# Density of states near the Fermi level and formation energy of crystals that contain cadmium

Each of the 11 crystals that contain cadmium in this table has its density of states near the Fermi level and formation energy given, calculated with LDA in Quantum ESPRESSO 7.5.

```
crystal     structure  DOS within 0.2 eV of the Fermi level (states/eV per atom)  formation energy (eV/atom)
Na2MgCd      P6_3/mmc                                                      0.503                        0.00
CdNiPt2          C2/m                                                      0.977                       -0.11
MgCd             Pmma                                                      0.278                       -0.14
LiCdAu2Pt4       Pmmm                                                      0.501                       -0.16
SrMgScCd         P4mm                                                      0.966                       -0.16
Ga5CdP4           R3m                                                      0.252                       -0.22
LiCd            Fd-3m                                                      0.310                       -0.30
Cd4GeTe2S3       I4mm                                                      0.135                       -0.37
LiCdPtSn        F-43m                                                      0.253                       -0.52
MgCd4Te2S3       I4mm                                                      0.136                       -0.57
CdCuSn2O4          Pm                                                      0.148                       -1.15
```

- The density of states near the Fermi level ranges from 0.135 states/eV per atom for Cd4GeTe2S3 up to 0.977 states/eV per atom for CdNiPt2.
- Crystals with a higher density of states near the Fermi level mostly have a higher formation energy too.
- Cd4GeTe2S3 and CdCuSn2O4 are one counterexample. The density of states near the Fermi level of CdCuSn2O4 (0.148 states/eV per atom) is higher than that of Cd4GeTe2S3 (0.135 states/eV per atom), but the formation energy of CdCuSn2O4 (-1.15 eV/atom) is lower than that of Cd4GeTe2S3 (-0.37 eV/atom).